**Computed values: mean nearest-neighbour distance and density of crystals that contain potassium**

Calculations with PET-MAD-S 1.6 in UPET gave the mean nearest-neighbour distance and density of 18 crystals that contain potassium. These values are collected in the table. The mean atomic mass comes from the formula alone. No calculation is needed for it.

| crystal | structure | mean atomic mass (u) | mean nearest-neighbour distance (Å) | density (g/cm³) |
|---|---|---|---|---|
| RbK2Bi | Heusler | 93.2 | 3.7472 | 3.82 |
| K2SnAs2 | Ibam | 69.3 | 2.9354 | 3.38 |
| K2PdAs2 | Cmcm | 66.9 | 2.8106 | 3.93 |
| K2TiF6 | P-3m1 | 26.7 | 2.0736 | 3.09 |
| KZnP | P-6m2 | 45.2 | 2.7095 | 3.12 |
| K2AuAs | Cmcm | 87.5 | 2.9422 | 4.93 |
| K6NbVSe8 | R3 | 63.1 | 2.7037 | 3.29 |
| K2CO3 | P2_1/c | 23.0 | 1.7702 | 2.47 |
| KI | rock salt | 83.0 | 3.5384 | 3.11 |
| KSn2Cl5 | I4/mcm | 56.7 | 2.7330 | 3.35 |
| K2Sn2Se5 | C2/c | 78.9 | 2.7222 | 4.29 |
| K9Te3HF2 | P-3m1 | 51.6 | 2.8325 | 2.95 |
| KAuBr2 | P-3m1 | 99.0 | 3.0061 | 5.61 |
| KSn2I5 | I4/mcm | 113.9 | 3.0987 | 4.75 |
| K2Ag2TeSe | P4mm | 83.4 | 3.0440 | 4.90 |
| KNi2Se2 | I4/mmm | 62.9 | 2.5651 | 5.21 |
| KLiAgI3 | Pmm2 | 89.1 | 2.9437 | 4.15 |
| K4TaGaCl12 | R-3m | 46.2 | 2.5419 | 2.77 |

For RbK2Bi, the mean nearest-neighbour distance is 3.7472 Å. No other crystal here reaches that. At the other end stands K2CO3, with 1.7702 Å. Crystals with a larger mean nearest-neighbour distance mostly have a higher mean atomic mass as well.

Check KI and KAuBr2 for yourself. KI has the larger mean nearest-neighbour distance (3.5384 Å, against 3.0061 Å for KAuBr2), yet its mean atomic mass (83.0 u) is lower than that of KAuBr2 (99.0 u). K9Te3HF2 and K6NbVSe8 form another exception. K9Te3HF2 has the larger mean nearest-neighbour distance, 2.8325 Å against 2.7037 Å. Its mean atomic mass is nonetheless lower, 51.6 u against 63.1 u.